The table lists the longitudinal speed of sound, elastic constant C44 and Poisson's ratio of 11 crystals of two elements, calculated with RPBE in SIESTA 5.4.2.

```
crystal    structure  longitudinal speed of sound (km/s)  C44 (GPa)  Poisson's ratio
SiO2          rutile                               11.34      228.4            0.198
AlIr       CsCl type                                5.16      130.6            0.322
FeCo       CsCl type                                5.94      117.7            0.275
HfN        rock salt                                5.89      116.2            0.260
WO3        ReO3 type                                7.67       69.4            0.265
ZrC      zinc blende                                6.28       57.7            0.378
ScCd       CsCl type                                4.37       56.5            0.275
ScPt       CsCl type                                4.27       54.4            0.346
GaAs            Pa-3                                4.48       39.2            0.206
HfAs       rock salt                                4.37       29.1            0.301
InAs            Pa-3                                3.69       23.6            0.270
```

The elastic constant C44 ranges from 23.6 GPa for InAs to 228.4 GPa for SiO2. Crystals with a higher elastic constant C44 tend to have a higher longitudinal speed of sound.

The tendency does not hold for AlIr and WO3. The elastic constant C44 of AlIr is higher, 130.6 GPa against 69.4 GPa, but its longitudinal speed of sound, 5.16 km/s, is lower than that of WO3, 7.67 km/s. One more deviation occurs between HfN and ZrC. Despite the higher elastic constant C44 of HfN (116.2 GPa, compared with 57.7 GPa for ZrC), its longitudinal speed of sound is lower: 5.89 km/s against 6.28 km/s.